Calculations with PBE0@PBE in GPAW gave the electron affinity, minimum direct gap and ionisation energy listed here for 14 films with (100) faces. The structures had been relaxed beforehand with PBEsol.

| crystal | crystal structure | film | electron affinity (eV) | minimum direct gap (eV) | ionisation energy (eV) |
|---|---|---|---|---|---|
| ZnCl2(100) | Pna2_1 | 9.6 Å | 3.06 | 5.55 | 8.60 |
| LaSbO4(100) | Pbcn | 8.1 Å | 3.43 | 4.96 | 8.37 |
| SiGeN2O(100) | P2_1 | 4.8 Å | 3.37 | 4.98 | 8.23 |
| ZrHfO4(100) | Pmmn | 3.6 Å | 1.41 | 6.31 | 7.65 |
| BaSrZr2O6(100) | I-42m | 8.7 Å | 1.35 | 6.16 | 7.33 |
| Li3PS4(100) | I-42m | 5.5 Å | 2.20 | 4.61 | 6.81 |
| K2PtH4(100) | I4/mmm | 8.5 Å | 1.72 | 4.76 | 6.38 |
| In2TeS(100) | Pmn2_1 | 8.4 Å | 3.97 | 2.36 | 6.05 |
| Al3In2As5(100) | Imm2 | 6.2 Å | 4.38 | 1.77 | 5.93 |
| Sr2MgB2O6(100) | C2/m | 3.9 Å | 0.94 | 4.89 | 5.82 |
| Ga5SbAs4(100) | Imm2 | 6.1 Å | 4.27 | 1.54 | 5.58 |
| Pb5Te2Se3(100) | C2/m | 6.4 Å | 3.40 | 2.04 | 5.44 |
| Si2Ge3Sn(100) | I-4m2 | 4.0 Å, H-capped | 2.56 | 2.86 | 5.41 |
| Si3Ge2(100) | C2/m | 9.8 Å, H-capped | 2.77 | 2.25 | 5.02 |

Where the minimum direct gap was larger, the ionisation energy was usually higher too. This did not hold for Si2Ge3Sn(100) and Al3In2As5(100). Si2Ge3Sn(100) had a larger minimum direct gap (2.86 eV, against 1.77 eV for Al3In2As5(100)), and yet its ionisation energy was lower: 5.41 eV against 5.93 eV. The tendency also failed for BaSrZr2O6(100) and LaSbO4(100). Here BaSrZr2O6(100) was the crystal with the larger minimum direct gap, 6.16 eV compared with 4.96 eV, and still its ionisation energy was lower than that of LaSbO4(100): 7.33 eV against 8.37 eV.